For 7 crystals that contain tellurium, the table gives the maximum zone-centre phonon frequency without LO shift, density and minimum optical phonon frequency that CP2K 2026.2 yields at the LDA level.

| crystal | structure | max. phonon at Γ, no LO shift (cm⁻¹) | density (g/cm³) | min. optical phonon at Γ (cm⁻¹) |
|---|---|---|---|---|
| Al2TeSe2 | R3m | 357 | 5.0 | -66 |
| AlAgTe2 | P-42_1m | 273 | 6.6 | -98 |
| Sc2Te2Se | R-3m | 250 | 5.6 | 60 |
| Ga2TeSe2 | R3m | 234 | 6.2 | -34 |
| Cd3TeSe2 | P3m1 | 197 | 5.8 | 27 |
| InTe | I4/mcm | 188 | 6.7 | -40 |
| GaInTe2 | R-3m | 141 | 6.9 | 88 |

Crystals with a higher maximum zone-centre phonon frequency without LO shift mostly have a lower density. One exception involves AlAgTe2 and Cd3TeSe2. The maximum zone-centre phonon frequency without LO shift of AlAgTe2 is higher (273 cm⁻¹ against 197 cm⁻¹), but its density is higher (6.6 g/cm³ against 5.8 g/cm³). At 6.9 g/cm³, the density of GaInTe2 exceeds that of every other crystal here, and at 5.0 g/cm³, the density of Al2TeSe2 falls below all the rest.

In the table of phonon frequencies, a negative value represents an imaginary frequency. A structure with such a frequency is not stable in this form.